## Calculated change in volume per atom, substitution energy and distance to the site's neighbours of point defects in crystals that contain zinc

Below are 19 point defects in crystals that contain zinc with their change in volume per atom, substitution energy and distance to the site's neighbours, all computed with SevenNet-0 using SevenNet.

```
crystal     crystal structure                                                             defect  change in volume (%)  substitution energy (eV)  mean distance to neighbours (Å)
ZnGa2O4                spinel                                         Au-doped, cell of 28 atoms                  2.89                       4.2                            2.165
Mg7ZnO8                  P2/m                                          F-doped, cell of 32 atoms                  2.05                       1.5                            2.234
Mg3ZnO4                  R-3m                                          F-doped, cell of 32 atoms                  2.00                       1.1                            2.276
MgZn4Se4S                 R3m                                          I-doped, cell of 30 atoms                  1.94                       0.6                            2.813
ZnCuO2                   P3m1                                          P-doped, cell of 36 atoms                  1.67                       1.6                            2.243
ZnSiO3                   C2/m                                          N-doped, cell of 30 atoms                  1.65                       4.1                            1.851
ZnCdSe2                  P3m1                                         Te-doped, cell of 36 atoms                  1.18                       0.6                            2.736
Zn2CdS3                 I-4m2                                         As-doped, cell of 30 atoms                  1.06                       1.8                            2.500
Zn6TeSeS4                  R3                                         Ag-doped, cell of 24 atoms                  1.02                       1.2                            2.588
ZnS                  wurtzite                                         Se-doped, cell of 36 atoms                  0.86                       0.2                            2.442
ZnBe3O4                  Amm2                                          N-doped, cell of 32 atoms                  0.74                       4.8                            1.752
Mg2Zn3S5                  R3m                                         In-doped, cell of 40 atoms                  0.71                       1.9                            2.509
ZnAg2I4                Pmn2_1                                         Li-doped, cell of 28 atoms                  0.68                      −0.7                            2.751
Zn2Al3InO8                 Cm                                          N-doped, cell of 28 atoms                  0.36                       4.5                            2.051
ZnCdTeSe                  R3m                                         In-doped, cell of 28 atoms                  0.25                       0.1                            2.739
MgZnF4                   Cmmm  Ga-doped, −2% biaxial strain in the (001) plane, cell of 24 atoms                  0.01                       0.6                            1.982
ZnSnP2                  I-42d                                         Mg-doped, cell of 40 atoms                 −0.02                       0.2                            2.552
Zn2SiSnO6                  R3                                         Cu-doped, cell of 40 atoms                 −0.15                       2.3                            2.193
ZnHgTeSe                  R3m                                         Bi-doped, cell of 28 atoms                 −0.37                       0.7                            2.815
```

In this table, a higher substitution energy usually comes with a smaller distance to the site's neighbours. The tendency fails for In-doped Mg2Zn3S5 compared with Ga-doped MgZnF4. Its substitution energy is higher (1.9 eV against 0.6 eV), but its distance to the site's neighbours is larger (2.509 Å against 1.982 Å).